Volume per atom and density for a set of crystals with the zinc-blende structure

For 14 crystals with the zinc-blende structure, the volume per atom and density given here were calculated with AFQMC, using the unnamed code with VASP 6.6.1. The mean atomic mass is taken from the formula of each crystal, not from the calculations.

| crystal | volume per atom (Å³) | mean atomic mass (u) | density (g/cm³) |
|---|---|---|---|
| GeC | 11.930 | 42 | 5.89 |
| ScN | 14.497 | 29 | 3.38 |
| MgS | 22.541 | 28 | 2.08 |
| SiGe | 21.139 | 50 | 3.96 |
| GaSb | 28.109 | 96 | 5.66 |
| CdS | 24.943 | 72 | 4.81 |
| SnC | 15.892 | 65 | 6.83 |
| MgO | 11.951 | 20 | 2.80 |
| BeSe | 16.914 | 44 | 4.32 |
| BeS | 14.335 | 21 | 2.38 |
| MgSe | 26.049 | 52 | 3.29 |
| BAs | 13.634 | 43 | 5.22 |
| BP | 11.634 | 21 | 2.98 |
| CdSe | 28.090 | 96 | 5.66 |

Of all entries, BP has the smallest volume per atom at 11.634 Å³, and GaSb the largest at 28.109 Å³. Taken as a whole, the table shows a tendency for the mean atomic mass to be higher in crystals whose volume per atom is larger.

For MgS (volume per atom 22.541 Å³, mean atomic mass 28 u) and SnC (volume per atom 15.892 Å³, mean atomic mass 65 u), the tendency fails: the larger volume per atom belongs to MgS, yet its mean atomic mass is lower. Among the 3 crystals that contain selenium, the volume per atom averages 23.684 Å³, while the others average 17.328 Å³. For MgO 11.951 Å³, MgS 22.541 Å³, MgSe 26.049 Å³, where a single element moves down its group, the volume per atom rises from each crystal to the next.